PBE+D3(BJ) calculations in GPAW 26.7.0 give the mean nearest-neighbour distance and minimum direct gap shown below for 13 crystals of space group P3m1.

```
crystal     mean nearest-neighbour distance (Å)  minimum direct gap (eV)
AlGa2Sb2As                                 2.56                     0.23
TiSn3Se3S5                                 2.58                     0.30
GaIn5Se5S                                  2.61                     0.32
TiSn4SeS9                                  2.55                     0.32
GaIn2P3                                    2.46                     0.58
Al2Tl2Se3S                                 2.55                     0.67
ZrSn3Se4S4                                 2.63                     0.84
AuBiO2                                     2.23                     0.90
CdTe                                       2.75                     1.21
Mo2SeS3                                    2.42                     1.31
Al2InP3                                    2.38                     1.93
CdPbI4                                     3.12                     2.21
MgIBr                                      2.77                     3.26
```

Across these crystals, the minimum direct gap says little about the mean nearest-neighbour distance.